Each row gives the calculated Poisson's ratio, Debye temperature, volume per atom and density for one of 9 crystals that contain rhodium. The calculations used PBEsol, run in VASP.

| crystal | Poisson's ratio | elastic Debye temperature (K) | volume per atom (Å³) | density (g/cm³) |
|---|---|---|---|---|
| Rh7W (Fm-3m) | 0.2580 | 498 | 13.7 | 13.69 |
| Na2LiRh3O6 (C2/m) | 0.2833 | 497 | 10.3 | 6.14 |
| PdRh3 (Cu3Au type) | 0.2945 | 445 | 13.8 | 12.53 |
| ThRh3 (Cu3Au type) | 0.3064 | 331 | 16.9 | 13.32 |
| LuRh2 (cubic Laves) | 0.3100 | 328 | 16.7 | 12.62 |
| ZrRhAs (half-Heusler) | 0.3291 | 353 | 18.3 | 8.13 |
| MgRh2O4 (spinel) | 0.3760 | 426 | 11.1 | 6.31 |
| Cu3Rh (Cu3Au type) | 0.3809 | 325 | 12.0 | 10.16 |
| CoRh2 (fluorite) | 0.4134 | 252 | 14.5 | 10.14 |

At the two ends of the range in Debye temperature stand Rh7W, with 498 K, and CoRh2, with 252 K. A higher Debye temperature generally goes with a lower Poisson's ratio.

The trend does not hold for MgRh2O4 against ThRh3. Although MgRh2O4 has a higher Debye temperature, 426 K compared with 331 K, its Poisson's ratio of 0.3760 is higher than the 0.3064 of ThRh3. The Debye temperature hardly separates LuRh2 (328 K) from Cu3Rh (325 K). Their Poisson's ratios, 0.3100 and 0.3809, differ distinctly.